## Results for crystals of four elements: density of states near the Fermi level, mean nearest-neighbour distance and density

This entry records the density of states near the Fermi level, mean nearest-neighbour distance and density of 16 crystals of four elements. The values came from PBEsol calculations run in GPAW.

```
crystal     structure  DOS within 0.2 eV of the Fermi level (states/eV per atom)  mean nearest-neighbour distance (Å)  density (g/cm³)
InCuAgAu        F-43m                                                      0.262                                2.780             12.1
HfTiCN            R3m                                                      0.296                                2.190              9.7
ZrHfTa2Si4       Pmmm                                                      0.453                                2.624              9.5
Sc3Ir2RuP3       Amm2                                                      0.509                                2.505              8.9
Nb2Mo2CO3        P3m1                                                      0.522                                2.155              8.4
HgGeTeS        P4/mmm                                                      0.257                                2.833              7.6
LaTi2BiO6         R32                                                      0.405                                2.082              7.5
ZnCd2TeSe2      P-3m1                                                      0.237                                2.774              7.1
TaFeGe2O6      P4/mmm                                                      0.434                                2.019              6.8
Ba2FeMoO6       Fm-3m                                                      0.187                                2.136              6.7
KYHf2Te6         Amm2                                                      0.204                                2.906              5.9
Si3Ge2PbC2       Amm2                                                      0.248                                2.090              5.6
Ti4AlGaC2       P-6m2                                                      0.337                                2.279              4.8
Li2Fe2AsP        P4mm                                                      0.568                                2.369              4.7
LuTi2S4I       P4/mmm                                                      0.474                                2.439              4.5
Li4SiGeP4        Amm2                                                      0.208                                2.376              2.4
```

At the top of the range for density of states near the Fermi level stood Li2Fe2AsP with 0.568 states/eV per atom, and at the bottom stood Ba2FeMoO6 with 0.187 states/eV per atom. Across these crystals, the mean nearest-neighbour distance showed no clear dependence on the density of states near the Fermi level. The mean density of states near the Fermi level was 0.233 states/eV per atom among the 3 crystals that contain tellurium and 0.377 states/eV per atom among the rest.